**Density of states near the Fermi level, density and formation energy of crystals of space group P3m1, a worked exercise**

Consider the following 12 crystals of space group P3m1. Their density of states near the Fermi level, density and formation energy were calculated using Quantum ESPRESSO 7.5 at the PBEsol level, and the results are given in the table. The mean atomic mass is simply worked out from the formula, and so stands apart from the calculated values.

| crystal | mean atomic mass (u) | DOS within 0.2 eV of the Fermi level (states/eV per atom) | density (g/cm³) | formation energy (eV/atom) |
|---|---|---|---|---|
| Mn2Fe3Co | 56.1 | 1.31 | 9.340 | 0.006 |
| InCuPd2 | 97.8 | 0.47 | 10.506 | -0.021 |
| TaWMo3N5 | 72.3 | 0.43 | 11.903 | -0.650 |
| HfWC | 124.8 | 0.35 | 15.029 | -0.463 |
| HfMoN | 96.1 | 0.30 | 11.882 | -0.928 |
| Pb2PH | 111.6 | 0.26 | 8.137 | 0.227 |
| Al3NiPt | 66.9 | 0.21 | 7.549 | -0.786 |
| InAgSe2 | 95.2 | 0.18 | 5.740 | -0.294 |
| MoSi3C4 | 28.5 | 0.17 | 4.348 | 0.011 |
| GaB2SbN2 | 40.2 | 0.16 | 5.731 | 0.258 |
| SnC5 | 29.8 | 0.16 | 5.764 | 1.128 |
| Si7Sn | 39.4 | 0.10 | 3.040 | 0.090 |

No crystal in the table exceeds the density of states near the Fermi level of Mn2Fe3Co, which is 1.31 states/eV per atom, and none falls below that of Si7Sn, which is 0.10 states/eV per atom. The density and the density of states near the Fermi level broadly rise together: the crystals with a higher density are, for the most part, those with a higher density of states near the Fermi level. Compare HfWC with Mn2Fe3Co. The density of HfWC is higher (15.029 g/cm³ against 9.340 g/cm³), while its density of states near the Fermi level is lower (0.35 states/eV per atom against 1.31 states/eV per atom).